### The maximum atomic spin moment and density of states near the Fermi level of films that contain vanadium

Calculations with r2SCAN in VASP give the maximum atomic spin moment and density of states near the Fermi level of the 7 films that contain vanadium listed in the table below. The crystal structures had been relaxed beforehand with another method, PBEsol.

```
crystal       crystal structure                    film  max. spin moment of an atom (μB)  DOS within 0.2 eV of the Fermi level (states/eV per atom)
VPt3(100)                I4/mmm                   3.8 Å                              1.16                                                      0.959
VO2(100)                      –  11 Å, O at the surface                              1.35                                                      0.333
TaVN2(11-20)              P-6m2                   8.5 Å                              1.39                                                      0.154
V4GaS8(001)               F-43m                   9.6 Å                              1.46                                                      0.139
Zr2VCN2(010)               Imm2                   6.7 Å                              1.51                                                      0.221
VPd3(100)                I4/mmm                   7.6 Å                              1.87                                                      0.727
Zr2VN3(010)                Immm                   8.9 Å                              1.95                                                      0.364
```

The highest density of states near the Fermi level in the table belongs to VPt3(100) (0.959 states/eV per atom), the lowest to V4GaS8(001) (0.139 states/eV per atom). If one sorts the table by density of states near the Fermi level, the maximum atomic spin moment shows no clear pattern along the list. If we separate the 3 crystals that contain nitrogen from the rest, the mean density of states near the Fermi level is 0.246 states/eV per atom in the first group and 0.539 states/eV per atom in the second.